Calculated surface energy and maximum atomic spin moment for films with (110) faces

In the following table, 7 films with (110) faces are compared by their surface energy and maximum atomic spin moment. These values come from calculations with PBE in SIESTA 5.4.2.

```
crystal         crystal structure    film  surface energy (J/m²)  max. spin moment of an atom (μB)
NiPt(110)                  P4/mmm   7.7 Å                  2.306                             0.832
Co(110)                       fcc  13.7 Å                  2.893                             1.885
Co2CuAg(110)                 P4mm   3.8 Å                  1.784                             1.916
AlFe(110)               CsCl type   8.0 Å                  1.940                             2.249
Fe3C2(110)                 I4/mmm   8.0 Å                  0.715                             2.380
MnGa(110)                  P4/mmm   3.8 Å                  1.439                             3.541
Cs2TlFeF6(110)              Fm-3m  13.3 Å                  0.264                             4.127
```

As a rough trend, the surface energy is lower for crystals whose maximum atomic spin moment is larger. Co(110) and NiPt(110) go against this tendency. Co(110) has the larger maximum atomic spin moment of the two (1.885 μB against 0.832 μB), but its surface energy (2.893 J/m²) is higher than that of NiPt(110) (2.306 J/m²). Although the maximum atomic spin moment of Co(110) (1.885 μB) is almost equal to that of Co2CuAg(110) (1.916 μB), the surface energy differs clearly: 2.893 J/m² against 1.784 J/m².